For 15 crystals that contain indium, the density, c-axis Drude plasma energy and Fermi velocity were calculated with r2SCAN using the unnamed plane-wave code, and the results are collected in the table.

```
crystal  structure  density (g/cm³)  c-axis Drude plasma energy (eV)  mean Fermi velocity (×10⁵ m/s)
AlInP2        R-3m             4.60                             5.68                             5.6
In2Ni       P4/mmm             8.19                             6.72                             7.6
InMo3       P4/mmm             9.83                             3.13                             3.5
Ti3In       P4/mmm             5.91                             2.19                             2.5
InAg2Ge     P4/mmm             8.73                             7.37                            11.0
InNiAu2      I-4m2            14.35                             7.64                             7.1
InAg2         R-3m             9.42                             8.33                            12.2
GaInP2        R-3m             5.47                             6.73                             6.9
InCuPd2     P4/mmm            10.65                             6.15                             6.7
InNi2Cu     P4/mmm             9.51                             5.57                             4.4
Zr2TiIn     P4/mmm             6.70                             3.84                             3.0
InCuPd2      P-6m2            10.17                             5.87                             7.0
In2Rh       P4/mmm             8.72                             4.81                             7.5
InCuAu2     P4/mmm            13.99                             8.73                            12.5
Hf2InC        R-3m            11.43                             2.21                             6.8
```

Of the crystals in the table, InCuAu2 had the highest c-axis Drude plasma energy, at 8.73 eV, and Ti3In the lowest c-axis Drude plasma energy, at 2.19 eV. A higher Fermi velocity tended to go with a higher c-axis Drude plasma energy in this set.

The tendency did not hold for In2Rh and InCuPd2 (P4/mmm). Although the Fermi velocity of In2Rh was higher (7.5 ×10⁵ m/s, compared with 6.7 ×10⁵ m/s), its c-axis Drude plasma energy came out lower (4.81 eV, compared with 6.15 eV). For GaInP2 and Hf2InC, the Fermi velocity was almost the same (6.9 ×10⁵ m/s and 6.8 ×10⁵ m/s), while the c-axis Drude plasma energy was clearly different (6.73 eV and 2.21 eV).